Films that contain lead: electron affinity and minimum direct gap

The table covers 7 films that contain lead. For each one it lists the electron affinity and minimum direct gap, as calculated in Quantum ESPRESSO 7.5 with PBE.

```
crystal             crystal structure                     film  electron affinity (eV)  minimum direct gap (eV)
Pb5Te4Se(100)                    C2/m                   19.8 Å                    4.02                      0.8
Ge2PbTe3(11-20)                     –  13 Å, Pb at the surface                    3.66                      0.6
PbCO3(010)                       Pnma                   10.5 Å                    3.28                      3.4
Si5PbC6(10-10)                   P31m                    4.8 Å                    5.24                      0.5
SiPbC2(11-20)                  P6_3mc                    3.4 Å                    4.21                      0.7
MgPbO2(100)                    P4/nmm                    9.6 Å                    3.54                      1.4
Sn2Pb3Se3S2(11-20)               R-3m                    4.3 Å                    3.31                      1.4
```

Of all the crystals listed, PbCO3(010) has the largest minimum direct gap (3.4 eV) and Si5PbC6(10-10) the smallest (0.5 eV). A larger minimum direct gap usually goes with a smaller electron affinity in this table. This is a tendency, and it has exceptions. Pb5Te4Se(100) and Ge2PbTe3(11-20) run against this: Pb5Te4Se(100) has the larger minimum direct gap (0.8 eV against 0.6 eV), yet its electron affinity is larger (4.02 eV against 3.66 eV).